For 15 crystals of the CsCl type, the mean nearest-neighbour distance, Debye temperature and density were calculated with PBEsol. The program used was GPAW. The table below shows the results. Unlike the other columns, the mean atomic mass is fixed by the formula and needs no calculation.

```
crystal  mean nearest-neighbour distance (Å)  elastic Debye temperature (K)  density (g/cm³)  mean atomic mass (u)
FeRh                                  2.5756                         413.97           10.021                  79.4
YZn                                   3.0471                         290.57            5.882                  77.1
LiPd                                  2.5590                         290.44            7.296                  56.7
YCu                                   2.9693                         302.14            6.281                  76.2
BaHg                                  3.5578                         141.50            8.110                 169.0
LaZn                                  3.1958                         225.15            6.750                 102.1
TaMo                                  2.7686                         333.56           14.072                 138.4
NbW                                   2.7755                         329.06           13.961                 138.4
LuAu                                  3.0149                         206.78           14.640                 186.0
CaPd                                  3.0107                         232.13            5.790                  73.2
HfOs                                  2.7924                         341.34           18.264                 184.4
MnCo                                  2.4392                         548.03            8.463                  56.9
CaHg                                  3.2286                         194.44            7.713                 120.3
SrHg                                  3.4053                         158.76            7.872                 144.1
ZnRh                                  2.5809                         392.31           10.558                  84.1
```

MnCo has the highest Debye temperature, 548.03 K. BaHg has the lowest, 141.50 K. As a rule of thumb for this table, the higher the Debye temperature, the smaller the mean nearest-neighbour distance. Not every pair of crystals follows it. Compare HfOs and LiPd. HfOs has the higher Debye temperature, 341.34 K against 290.44 K. Its mean nearest-neighbour distance, however, is larger: 2.7924 Å against 2.5590 Å. For the 3 crystals that contain mercury, the mean Debye temperature is 164.90 K, compared with 325.46 K for the others.